Data: work function and density of states near the Fermi level of 11 films with (100) faces, each value calculated in SIESTA with WC. The geometries come from an earlier relaxation with r2SCAN.

| crystal | crystal structure | film | work function (eV) | DOS within 0.2 eV of the Fermi level (states/eV per atom) |
|---|---|---|---|---|
| NbW8(100) | I4/mmm | 19.0 Å | 3.85 | 0.594 |
| ZrTiSi3Ge(100) | C2 | 6.5 Å | 3.95 | 0.606 |
| TiTaSi2Ge2(100) | C2 | 4.3 Å | 4.32 | 0.434 |
| SrCu2O3(100) | Cmmm | 9.8 Å | 4.15 | 0.573 |
| GaNi7P2(100) | I4/mmm | 5.4 Å | 4.42 | 0.605 |
| InPd2(100) | Pnma | 11.3 Å | 4.29 | 0.400 |
| Al5Ag(100) | C2/m | 7.0 Å | 3.87 | 0.489 |
| CsAgF3(100) | I4/mcm | 6.3 Å | 6.34 | 0.199 |
| Al6CuRu2(100) | C2/m | 8.4 Å | 3.69 | 0.359 |
| W2MoSi6(100) | Fmmm | 9.1 Å | 4.25 | 0.479 |
| NbWGe4(100) | C2/m | 12.5 Å | 4.15 | 0.574 |

The work function ranges from 3.69 eV for Al6CuRu2(100) to 6.34 eV for CsAgF3(100). The work function does not follow the density of states near the Fermi level in any evident way in this table.